### Minimum direct gaps of crystals that contain selenium

The minimum direct gaps given here for 10 crystals that contain selenium were calculated, with PBEsol as the method and CP2K 2026.2 as the code. The crystal structures were relaxed beforehand with PBE+D3(BJ), a different method from the one used for these values. The mean atomic mass is not a result of the calculations. It follows directly from the formula.

\begin{tabular}{lrr}
\hline
crystal & mean atomic mass (u) & minimum direct gap (eV) \\
\hline
WSeS (P3m1) & 98.3 & 0.9 \\
WSeS (P6\_3mc) & 98.3 & 1.7 \\
HfSeS (P-3m1) & 96.5 & 1.5 \\
WSeS (Pm) & 98.3 & 1.1 \\
WMoSe2S2 (P3m1) & 83.6 & 1.5 \\
ZrSeS (P3m1) & 67.4 & 1.1 \\
Mo2TeSe2S (P-3m1) & 84.9 & 0.7 \\
WMoSeS3 (P3m1) & 75.8 & 1.7 \\
MoSeS (P3m1) & 69.0 & 0.9 \\
WMoSe4 (Pmmn) & 99.3 & 1.0 \\
\hline
\end{tabular}

Sorting by the mean atomic mass does not put the minimum direct gap in any recognisable order here. WSeS (P6_3mc) and WMoSe4 have nearly the same mean atomic mass (98.3 u and 99.3 u), but clearly different minimum direct gap: 1.7 eV against 1.0 eV.

Keep in mind that a calculation like this cannot tell whether each of these crystals can be made, and some are known only on paper.